Crystals that contain germanium and their calculated elastic constant C11, elastic constant C44 and formation energy

The following data cover 14 crystals that contain germanium. For each crystal they give the elastic constant C11, elastic constant C44 and formation energy, calculated with MACE-MPA-0 in MACE 0.3.16.

| crystal | C11 (GPa) | C44 (GPa) | formation energy (eV/atom) |
|---|---|---|---|
| Mg2NbGeO6 (R3) | 249 | 64.7 | -2.44 |
| LaNbGe2O8 (I-4m2) | 247 | 48.1 | -2.37 |
| In2CuGeO6 (P-6m2) | 189 | 71.2 | -1.39 |
| HgGeO3 (R-3c) | 302 | 61.4 | -1.07 |
| Hf4NiPt3Ge4 (R3m) | 249 | 51.5 | -0.90 |
| Co5Ni2Si2Ge2 (P3m1) | 300 | 52.1 | -0.30 |
| Ge3N4 (P31c) | 271 | 73.4 | -0.11 |
| MnFeGe4 (I422) | 170 | 30.6 | -0.04 |
| Ge9Sn (R3m) | 120 | 31.0 | 0.02 |
| Ge3Sn (P-6m2) | 101 | 24.5 | 0.04 |
| SiGe6Sn3 (R3m) | 97 | 22.4 | 0.06 |
| TiNb2GeC4 (P3m1) | 241 | 44.2 | 0.07 |
| Si8Ge7C (F-43m) | 101 | 47.4 | 0.14 |
| GeSnPb2 (P-4m2) | 40 | 9.0 | 0.23 |

Crystals with a higher elastic constant C44 tend to have a lower formation energy. The trend does not hold for Ge3N4 relative to LaNbGe2O8. The elastic constant C44 is higher for Ge3N4 (73.4 GPa) than for LaNbGe2O8 (48.1 GPa). The formation energy of Ge3N4 (-0.11 eV/atom) is nonetheless higher than that of LaNbGe2O8 (-2.37 eV/atom).